This exercise uses 19 sheets that contain tellurium. Their band gap and electron affinity come from calculations with r2SCAN+rVV10 in VASP 6.6.1.

```json
[
  {"crystal": "SnTe", "form": "single layer", "band gap (eV)": 0.93, "electron affinity (eV)": 3.29},
  {"crystal": "Ge4TeSe3", "form": "single layer", "band gap (eV)": 1.32, "electron affinity (eV)": 3.31},
  {"crystal": "SiTe2", "form": "single layer", "band gap (eV)": 1.66, "electron affinity (eV)": 3.68},
  {"crystal": "WTe2", "form": "3 layers", "band gap (eV)": 1.10, "electron affinity (eV)": 3.74},
  {"crystal": "WMoTe4", "form": "3 layers", "band gap (eV)": 1.15, "electron affinity (eV)": 3.84},
  {"crystal": "MoTe2", "form": "turned 180°, Te over a hollow", "band gap (eV)": 1.15, "electron affinity (eV)": 3.94},
  {"crystal": "InTe", "form": "2 layers", "band gap (eV)": 1.34, "electron affinity (eV)": 4.00},
  {"crystal": "MoTe4Br", "form": "2 layers", "band gap (eV)": 1.16, "electron affinity (eV)": 4.00},
  {"crystal": "GaTeCl", "form": "single layer", "band gap (eV)": 2.69, "electron affinity (eV)": 4.11},
  {"crystal": "PbSb2Te4", "form": "single layer", "band gap (eV)": 1.00, "electron affinity (eV)": 4.24},
  {"crystal": "GeSnBi4Te8", "form": "2 layers", "band gap (eV)": 0.81, "electron affinity (eV)": 4.27},
  {"crystal": "PbBi2Te4", "form": "single layer", "band gap (eV)": 1.31, "electron affinity (eV)": 4.30},
  {"crystal": "Bi2Sb2Te4SeS", "form": "single layer", "band gap (eV)": 0.93, "electron affinity (eV)": 4.37},
  {"crystal": "Bi2Te3", "form": "2 layers", "band gap (eV)": 0.89, "electron affinity (eV)": 4.41},
  {"crystal": "ScInTe3", "form": "single layer", "band gap (eV)": 0.84, "electron affinity (eV)": 4.61},
  {"crystal": "BiSbTeSe2", "form": "single layer", "band gap (eV)": 1.13, "electron affinity (eV)": 4.67},
  {"crystal": "CdMoTeO6", "form": "2 layers", "band gap (eV)": 3.45, "electron affinity (eV)": 4.84},
  {"crystal": "PtTeSe", "form": "single layer", "band gap (eV)": 0.65, "electron affinity (eV)": 4.94},
  {"crystal": "CoMoTeO6", "form": "2 layers", "band gap (eV)": 1.63, "electron affinity (eV)": 4.96}
]
```

Of all the crystals, CoMoTeO6 has the largest electron affinity. It is 4.96 eV. At the other end stands SnTe, with 3.29 eV. The band gap and the electron affinity show no clear relation in this table.